This table covers 8 crystals that contain oxygen. Its columns give the bulk modulus and Debye temperature, computed with LDA using the unnamed code. One column is different. The mean atomic mass comes from the formula, not from the calculations.

| crystal | mean atomic mass (u) | bulk modulus (GPa) | elastic Debye temperature (K) |
|---|---|---|---|
| ZrSi3O8 (Cmmm) | 25.29 | 278.5 | 928.01 |
| V4FeCuO12 (P-1) | 28.62 | 40.1 | 376.26 |
| NaSbO3 (cubic perovskite) | 38.55 | 169.7 | 663.79 |
| V2Cd2O7 (C2/m) | 39.88 | 104.0 | 341.84 |
| LuNbSiGeO8 (I-4m2) | 41.38 | 224.2 | 587.88 |
| LaScO3 (C2/m) | 46.37 | 147.9 | 394.30 |
| BaFeO3 (cubic perovskite) | 48.23 | 181.5 | 583.55 |
| Cs2RbTaO8 (I-42m) | 55.02 | 39.9 | 201.51 |

The bulk modulus and the Debye temperature tend to move together. A higher bulk modulus usually comes with a higher Debye temperature. There can be exceptions. Not every pair follows this. For V2Cd2O7, the bulk modulus is 104.0 GPa, above the 40.1 GPa of V4FeCuO12. But the Debye temperature of V2Cd2O7 is 341.84 K, which is lower than the 376.26 K of V4FeCuO12.